The table below gives the Young's modulus and mean nearest-neighbour distance of 9 crystals that contain magnesium. I calculated all values with PBE in the unnamed plane-wave code.

```json
[
  {"crystal": "Mg3ZnO4", "structure": "P-43m", "Young's modulus (GPa)": 121.1, "mean nearest-neighbour distance (Å)": 1.993},
  {"crystal": "MgSnN2", "structure": "R3m", "Young's modulus (GPa)": 140.7, "mean nearest-neighbour distance (Å)": 2.065},
  {"crystal": "Mg3CuO4", "structure": "P2/m", "Young's modulus (GPa)": 198.8, "mean nearest-neighbour distance (Å)": 2.105},
  {"crystal": "Mg3Zn2O5", "structure": "Immm", "Young's modulus (GPa)": 216.8, "mean nearest-neighbour distance (Å)": 2.126},
  {"crystal": "Mg2Zn3CdSe3S3", "structure": "P31m", "Young's modulus (GPa)": 56.2, "mean nearest-neighbour distance (Å)": 2.463},
  {"crystal": "MgZnSe2", "structure": "R3m", "Young's modulus (GPa)": 53.3, "mean nearest-neighbour distance (Å)": 2.510},
  {"crystal": "Mg7Zn", "structure": "P-6m2", "Young's modulus (GPa)": 45.3, "mean nearest-neighbour distance (Å)": 3.099},
  {"crystal": "LaMgBiSb", "structure": "P4/nmm", "Young's modulus (GPa)": 64.7, "mean nearest-neighbour distance (Å)": 3.147},
  {"crystal": "Mg3Sn", "structure": "Cmmm", "Young's modulus (GPa)": 52.0, "mean nearest-neighbour distance (Å)": 3.170}
]
```

Among these crystals, the Young's modulus reaches its maximum of 216.8 GPa for Mg3Zn2O5 and its minimum of 45.3 GPa for Mg7Zn. A higher Young's modulus usually goes with a smaller mean nearest-neighbour distance in this table. Mg3Zn2O5 does not fit this tendency: its Young's modulus is higher than that of Mg3ZnO4 (216.8 GPa against 121.1 GPa), yet its mean nearest-neighbour distance is larger (2.126 Å against 1.993 Å). Of the crystals in the table, 3 contain oxygen. Their mean Young's modulus is 178.9 GPa, compared with 68.7 GPa for the remaining ones.